## Band gaps for a set of crystals of four elements

The band gaps of 13 crystals of four elements were computed with HSE06 in PySCF. The table collects the results. Structural relaxation had been done with PBEsol before these calculations. Mean atomic masses are taken from the formulas, not from the calculations.

\begin{tabular}{lrrr}
\hline
crystal & structure & mean atomic mass (u) & band gap (eV) \\
\hline
ZnCdHgTe3 & P3m1 & 127 & 0.94 \\
AlInSbAs & Pmm2 & 85 & 0.76 \\
AlIn3SbAs3 & R3m & 90 & 0.58 \\
Al2In2Sb3As & Pmm2 & 90 & 0.98 \\
In2Cu2SeS3 & C2 & 66 & 0.72 \\
Al2InAsP2 & I-4m2 & 51 & 2.22 \\
AlBSbP & I2\_12\_12\_1 & 48 & 0.85 \\
AlB3Sb3As & R3m & 62 & 0.50 \\
TaCu3Se2S2 & Cmm2 & 74 & 2.67 \\
AlIn3SbP3 & R3m & 73 & 0.95 \\
Al3BAs2P2 & Pmm2 & 38 & 1.41 \\
TaCu3As2I2 & Cmm2 & 97 & 1.08 \\
B3AsPN & P3m1 & 25 & 0.80 \\
\hline
\end{tabular}

No clear relation between the mean atomic mass and the band gap is apparent in these data.